# Crystals that contain tungsten, quasiparticle mass enhancement and Sommerfeld coefficient

Table of quasiparticle mass enhancement and Sommerfeld coefficient, calculated with PBEsol+DMFT in w2dynamics, covering 9 crystals that contain tungsten. Structures were relaxed beforehand with r2SCAN. The calculations assume a paramagnet at 600 K.

| crystal | structure | mass enhancement | Sommerfeld coefficient γ (mJ/(K²·mol of atoms)) |
|---|---|---|---|
| Ta2WMoN4 | Amm2 | 1.05 | 0.916 |
| TiW2CN2 | Cm | 1.05 | 0.183 |
| MnWB4 | P2_1/m | 1.74 | 1.696 |
| NbWSi2C4 | P3m1 | 1.02 | 0.789 |
| WMo | CsCl type | 1.06 | 1.484 |
| RhW | P4/mmm | 1.04 | 1.167 |
| VW2N3 | R32 | 1.18 | 1.542 |
| RuW | Cmmm | 1.06 | 1.170 |
| Ta2RuW | Heusler | 1.03 | 0.720 |

Of all entries, MnWB4 shows the largest Sommerfeld coefficient (1.696 mJ/(K²·mol of atoms)) and TiW2CN2 the smallest (0.183 mJ/(K²·mol of atoms)). Most crystals with a larger Sommerfeld coefficient have a larger quasiparticle mass enhancement too, but the trend is not strict. The trend fails for NbWSi2C4 and TiW2CN2. Although the Sommerfeld coefficient of NbWSi2C4 is larger (0.789 mJ/(K²·mol of atoms), against 0.183 mJ/(K²·mol of atoms)), its quasiparticle mass enhancement is smaller, at 1.02 against 1.05.